**Summary of minimum direct gaps in crystals that contain indium**

For 18 crystals that contain indium, we calculated the minimum direct gaps with PBE0, using VASP, and collect the results here. Structural relaxation was done separately, with r2SCAN. Unlike the other columns, the mean atomic mass follows directly from the formula.

| crystal | structure | minimum direct gap (eV) | mean atomic mass (u) |
|---|---|---|---|
| NbInPt | half-Heusler | 1.647 | 134 |
| In3BiP2 | I-4m2 | 0.256 | 103 |
| AlGa2InSb4 | P3m1 | 1.200 | 96 |
| GaInAs2 | R3m | 1.094 | 84 |
| AlInAs2 | R3m | 1.943 | 73 |
| In3P2N | I-4m2 | 0.934 | 70 |
| GaInAg2S4 | I-42m | 2.200 | 66 |
| AlInAsP | P3m1 | 2.259 | 62 |
| GaInP2 | R3m | 2.205 | 62 |
| GaIn3N4 | R-3m | 2.028 | 59 |
| AlIn5N6 | Cm | 1.628 | 57 |
| GaInN2 | P3m1 | 2.109 | 53 |
| ScInCd2O5 | P6_3/mmc | 3.038 | 52 |
| AlInP2 | R3m | 3.075 | 51 |
| ScInN2 | P3m1 | 3.127 | 47 |
| Li2GaInS4 | I-42m | 3.848 | 41 |
| Sc4InN5 | I4/m | 3.225 | 36 |
| Sc3Al2InN6 | C2 | 3.692 | 32 |

Crystals with a larger minimum direct gap tend to have a lower mean atomic mass. NbInPt runs against this trend: its minimum direct gap is larger than that of In3P2N (1.647 eV against 0.934 eV), yet its mean atomic mass, at 134 u, is higher than the 70 u of In3P2N. Averaged over the 4 entries that contain scandium, the minimum direct gap is 3.271 eV. For the rest it is 1.888 eV. With almost equal minimum direct gaps, 1.647 eV for NbInPt and 1.628 eV for AlIn5N6, the two still differ clearly in mean atomic mass: 134 u against 57 u.